Listed below are 8 elemental crystals with their volume per atom and density. These are calculated values, obtained with RPBE+D3(BJ) in GPAW.

| crystal | volume per atom (Å³) | density (g/cm³) |
|---|---|---|
| Ir (fcc) | 12.95 | 24.6 |
| Os (hcp) | 12.91 | 24.5 |
| Pd (fcc) | 12.96 | 13.6 |
| Ru (hcp) | 12.35 | 13.6 |
| Mo (bcc) | 13.58 | 11.7 |
| Sn (diamond) | 31.60 | 6.2 |
| Ge (diamond) | 21.33 | 5.7 |
| K (bcc) | 78.52 | 0.8 |

At 24.6 g/cm³, the density of Ir is the highest in the table. That of K, at 0.8 g/cm³, is the lowest. The density and the volume per atom tend to move in opposite directions: crystals with a higher density mostly show a smaller volume per atom. An exception can be seen in Ir, whose density (24.6 g/cm³) is higher than that of Ru (13.6 g/cm³), while its volume per atom (12.95 Å³) is larger than that of Ru (12.35 Å³). Although the volume per atom is larger for Ir, it is the denser of the two. Its mean atomic mass of 192.22 u, compared with 101.07 u for Ru, more than makes up for the extra volume.